Minimum direct gap and effective electron mass across a set of crystals that contain lithium

Here we look at 7 crystals that contain lithium. For each one, the table gives the minimum direct gap and effective electron mass, calculated with LDA using GPAW. Before these calculations, the crystal structures had been relaxed with PBE+D3(BJ).

| crystal | structure | minimum direct gap (eV) | electron mass (mₑ) |
|---|---|---|---|
| LiAlNCl | R3m | 4.27 | 0.793 |
| LiYNCl | R3m | 3.37 | 0.682 |
| Li2TeO3 | C2/c | 3.50 | 1.738 |
| LiAlBr4 | Cmmm | 2.11 | 0.305 |
| LiAuI4 | P2_1/c | 0.47 | 0.646 |
| LiGaNCl | R3m | 2.26 | 0.239 |
| LiAuICl | Pmm2 | 1.07 | 0.236 |

The minimum direct gap spans a range from 0.47 eV for LiAuI4 up to 4.27 eV for LiAlNCl. These are the smallest and largest values in the table. In this table, a larger minimum direct gap mostly comes with a larger effective electron mass. We should read this as a tendency, since not every pair of crystals follows it. One exception is given by LiGaNCl and LiAuI4, with values of minimum direct gap of 2.26 eV and 0.47 eV and values of effective electron mass of 0.239 mₑ and 0.646 mₑ. Here the crystal with the larger minimum direct gap, LiGaNCl, has the smaller effective electron mass. On average, the minimum direct gap is 3.30 eV for the 3 crystals that contain nitrogen and 1.79 eV for all the others.